# The densities of crystals of space group P-3m1 from calculation

Below are the densities of 9 crystals of space group P-3m1. They were calculated, not measured. The method was PBE, and the program was the unnamed code. The mean atomic mass was taken from the formula. The calculations do not affect it.

```
crystal  mean atomic mass (u)  density (g/cm³)
Pt2Br3                    126              8.4
Nb3Si2                     67              6.2
Ba5HfO2                   112              5.6
ScTi2O2                    35              4.8
Y3F2                       61              4.5
Sc3SbP2                    53              3.7
B2P3                       23              3.0
Mg5NiS6                    31              3.0
B3F2                       14              1.9
```

Crystals with a higher mean atomic mass mostly have a higher density as well. Ba5HfO2 and Nb3Si2 go against this tendency. Ba5HfO2 has the higher mean atomic mass, 112 u against 67 u. Yet its density is lower, 5.6 g/cm³ against 6.2 g/cm³. Ba5HfO2 has the heavier atoms of the two. It is nevertheless the less dense one. Its atoms take up more room: 33.24 Å³ against 17.95 Å³ for Nb3Si2. Density is mean atomic mass over volume per atom. The larger volume therefore explains the difference. Sorted by density, the table starts with B3F2 at 1.9 g/cm³. It ends with Pt2Br3 at 8.4 g/cm³.

The volumes here come from PBE. They are usually slightly larger than measured, so the densities are slightly too low.